### On the minimum direct gap and ionisation energy of films with (001) faces that contain oxygen

The following table gives the calculated minimum direct gap and ionisation energy of 10 films with (001) faces that contain oxygen. The calculations were carried out with PBE in CP2K 2026.2. The geometries had been obtained in advance by relaxation with r2SCAN.

| crystal | crystal structure | film | minimum direct gap (eV) | ionisation energy (eV) |
|---|---|---|---|---|
| HfO2(001) | Pnma | 13.0 Å | 3.97 | 7.877 |
| Al2Si2O7(001) | C2/c | 4.4 Å | 3.73 | 6.100 |
| SrHfO3(001) | Pnma | 11.5 Å | 3.71 | 5.690 |
| MgTiO3(001) | C2/m | 6.4 Å | 3.08 | 6.894 |
| MgTi2O5(001) | Cmcm | 5.0 Å | 3.05 | 6.026 |
| Mg4Zn3O7(001) | C2/m | 13.4 Å | 2.43 | 5.534 |
| GeO2(001) | P4_12_12 | 18.0 Å | 2.19 | 8.028 |
| GeSnO4(001) | I4_1/a | 8.0 Å | 1.43 | 7.746 |
| SnO2(001) | Pbcn | 7.9 Å | 0.60 | 7.069 |
| Ag4WO4(001) | I4/mmm | 7.3 Å | 0.16 | 5.054 |

Among the crystals listed, GeO2(001) has the highest ionisation energy, at 8.028 eV, whereas the lowest ionisation energy, 5.054 eV, belongs to Ag4WO4(001). Within this set of crystals, the ionisation energy shows no evident dependence on the minimum direct gap.